## Calculated density of states near the Fermi level, distance to the site's neighbours and change in volume per atom of point defects in crystals that contain carbon

The following table reports the density of states near the Fermi level, distance to the site's neighbours and change in volume per atom of 20 point defects in crystals that contain carbon. All values were computed at the PBEsol level with VASP 6.6.1.

```
crystal,crystal structure,defect,DOS within 0.4 eV of the Fermi level (states/eV per atom),mean distance to neighbours (Å),change in volume (%)
SnC,Pnnm,12.5% As,0.22,2.124,-2.0
ZrTa2C3,C2/m,25% W,0.31,2.229,-1.3
Si4GeC3,P-43m,"N-doped, cell of 32 atoms",0.07,1.978,-0.5
Zr2InC,P6_3/mmc,"Cd-doped, cell of 32 atoms",0.40,3.241,0.0
Ta2Mo2CN3,P3m1,12.5% W,0.32,2.190,0.0
Hf6CN3,Pm,8.33% Zr,0.47,2.277,0.4
Si5Ge2SnC4,P3m1,"Ga-doped, cell of 36 atoms",0.13,2.128,0.5
Ti2TaSiC2,P3m1,16.7% Ga,0.34,2.719,0.6
Ta3NbC2,P2/m,12.5% B,0.40,2.209,0.6
Si7C,R3,"Al-doped, cell of 32 atoms",0.17,2.029,0.8
Si6GeC5,Pmm2,"Al-doped, cell of 48 atoms",0.06,2.009,0.8
Ca2Sc2P2C,P-6m2,12.5% Ge,0.36,2.811,1.1
NbC,rock salt,"Sn-doped, cell of 32 atoms",0.37,2.256,1.2
Ti3Ta5C4,P3m1,11.1% Zr,0.62,2.248,1.3
Ta2NbCN2,Amm2,12.5% Zr,0.29,2.228,1.3
Ti5Al2C3,R-3m,25% In,0.35,3.029,1.6
TiNbC2,R-3m,"Zr-doped, cell of 28 atoms",0.31,2.246,2.0
Ti5C2N3,I4/mmm,10% Hf,0.32,2.163,2.7
TaNbC,P2/m,"P-doped, cell of 24 atoms",0.41,2.339,2.9
Zr2CN,Pm,25% Cl,0.35,2.562,5.0
```

In general, a higher density of states near the Fermi level is accompanied by a larger distance to the site's neighbours. An exception is Ti3Ta5C4 with 11.1% Zr: its density of states near the Fermi level (0.62 states/eV per atom) is higher than that of Ti5Al2C3 with 25% In (0.35 states/eV per atom), yet its distance to the site's neighbours (2.248 Å) is smaller than that of Ti5Al2C3 with 25% In (3.029 Å). The distance to the site's neighbours is largest for Cd-doped Zr2InC (3.241 Å) and smallest for N-doped Si4GeC3 (1.978 Å).